In this section we compare 7 crystals that contain silicon. With MVS in VASP 6.6.1, we calculate their band gaps, which the table lists. Before these calculations, we relax the crystal structures with HSE06. The formula of each crystal fixes its mean atomic mass, so this column is not a result of the calculations.

```
crystal         mean atomic mass (u)  band gap (eV)
SiO2 (P3_221)                  20.03            7.0
SiO2 (rutile)                  20.03            7.0
SiC (P6_3mc)                   20.05            2.5
SiC (P3m1)                     20.05            2.3
MgSiP2 (I-42d)                 28.58            1.8
SiGe (P6_3mc)                  50.36            1.0
SiSn (P6_3mc)                  73.40            1.0
```

Crystals with a larger band gap tend to have a lower mean atomic mass.